## Point defects in crystals that contain antimony: calculated change in volume per atom and distance to the site's neighbours

Calculations with r2SCAN in the unnamed plane-wave code supply the change in volume per atom and distance to the site's neighbours of 10 point defects in crystals that contain antimony, and the table collects the results.

| crystal | crystal structure | defect | change in volume (%) | mean distance to neighbours (Å) |
|---|---|---|---|---|
| RhSb3 | Im-3 | 8.33% Pb | 1.1 | 2.8525 |
| AlIn5Sb2P4 | P3m1 | S-doped, cell of 36 atoms | -1.3 | 2.6227 |
| Ga2In2Sb3As | R3m | Pb-doped, cell of 32 atoms | 1.3 | 2.8991 |
| GaIn4SbP4 | R3m | O-doped, cell of 30 atoms | -2.3 | 2.2502 |
| Zn2Sn2SbAs3 | C2 | Cd-doped, cell of 32 atoms | 1.4 | 2.6598 |
| Al3Ga3SbAs5 | P3m1 | 8.33% Si | 0.2 | 2.5170 |
| BaSrCa2Sb2O | I4mm | S-doped, cell of 35 atoms | 3.0 | 2.7161 |
| In5Sb2P3 | Imm2 | Te-doped, cell of 30 atoms | 3.4 | 2.9189 |
| Ga2SbAs | R3m | Ge-doped, cell of 28 atoms | -0.2 | 2.4558 |
| In7Sb3As4 | C2 | Cd-doped, cell of 28 atoms | -0.5 | 2.6940 |

Crystals with a larger distance to the site's neighbours tend to have a larger change in volume per atom as well, although this is a tendency rather than a strict rule. RhSb3 with 8.33% Pb and Cd-doped Zn2Sn2SbAs3 run against this tendency. RhSb3 with 8.33% Pb has the larger distance to the site's neighbours (2.8525 Å against 2.6598 Å), while its change in volume per atom of 1.1 % is smaller than the 1.4 % of Cd-doped Zn2Sn2SbAs3. A close similarity in distance to the site's neighbours does not guarantee one in change in volume per atom. S-doped BaSrCa2Sb2O (2.7161 Å) and Cd-doped In7Sb3As4 (2.6940 Å) are a case in point, with a change in volume per atom of 3.0 % and -0.5 %. The 4 crystals that contain gallium have a mean distance to the site's neighbours of 2.5305 Å, compared with 2.7440 Å for the remaining ones. The distance to the site's neighbours ranges from 2.2502 Å for O-doped GaIn4SbP4 up to 2.9189 Å for Te-doped In5Sb2P3, so these two crystals mark the smallest and the largest distance to the site's neighbours in the table.